For 8 crystals that contain gallium, the density of states near the Fermi level, volume per atom and Fermi velocity were calculated with r2SCAN+D3(BJ), using VASP 6.6.1, and the results are collected in the table.

```
crystal,structure,DOS within 0.2 eV of the Fermi level (states/eV per atom),volume per atom (Å³),mean Fermi velocity (×10⁵ m/s)
GaSe,rock salt,0.39,20.041,10.13
GaSb,I-4m2,0.35,22.901,13.05
GaSe,NiAs type,0.27,20.403,8.72
GaAuTeSe,R3m,0.61,25.325,4.76
GaSe,P6_3/mmc,0.34,24.516,7.32
Ga2Au,antifluorite,0.29,18.595,11.66
GaAuIN,R3m,0.30,21.137,6.81
LiGaAg2,Heusler,0.25,15.191,12.92
```

No crystal here exceeds GaAuTeSe in density of states near the Fermi level, which reaches 0.61 states/eV per atom, and none falls below LiGaAg2, which comes to 0.25 states/eV per atom. Crystals with a larger volume per atom tend to have a higher density of states near the Fermi level as well. The tendency does not hold for GaSe (P6_3/mmc) compared with GaSe (rock salt). With 24.516 Å³ its volume per atom is larger than the 20.041 Å³ of GaSe (rock salt), while its density of states near the Fermi level of 0.34 states/eV per atom is lower than 0.39 states/eV per atom. Averaged over the 4 crystals that contain selenium, the density of states near the Fermi level is 0.40 states/eV per atom, and over the remaining ones it is 0.30 states/eV per atom.